Calculated maximum atomic spin moments for crystals that contain ruthenium

This table covers 14 crystals that contain ruthenium. Listed are maximum atomic spin moments, calculated at the PBE level with GPAW. All structures had been relaxed with PBEsol before these calculations. Unlike the other columns, mean atomic mass follows from the formula alone. Some of these crystals exist only on paper. Calculations of this kind cannot show whether all of them can be made.

| crystal | structure | max. spin moment of an atom (μB) | mean atomic mass (u) |
|---|---|---|---|
| Ni2Rh3Ru | C2/m | 0.229 | 87.9 |
| Co3RuSi3Ge | R3 | 0.294 | 54.3 |
| Ba2TiRuO6 | P4/mmm | 0.349 | 52.0 |
| CoRuSiGe | Pmn2_1 | 0.476 | 65.2 |
| FeRuSiP | Pm | 0.710 | 54.0 |
| LaSc2RuO6 | R3 | 0.779 | 42.6 |
| CoRu | Pmm2 | 0.981 | 80.0 |
| Co3Ni3Ru2 | P4mm | 1.191 | 69.4 |
| Cu2Ru | antifluorite | 1.319 | 76.1 |
| BaAl2RuO6 | P2_1/m | 1.518 | 38.8 |
| Ag2Ru | antifluorite | 1.603 | 105.6 |
| Co6Ru | Cmcm | 1.675 | 65.0 |
| Co6Ag5Ru3 | P3m1 | 1.732 | 85.4 |
| Co6Ni5Ru3 | P3m1 | 1.732 | 67.9 |

The 3 entries that contain silicon have an average maximum atomic spin moment of 0.493 μB, compared with 1.192 μB for all other entries. Across these crystals, maximum atomic spin moment and mean atomic mass vary without a clear connection.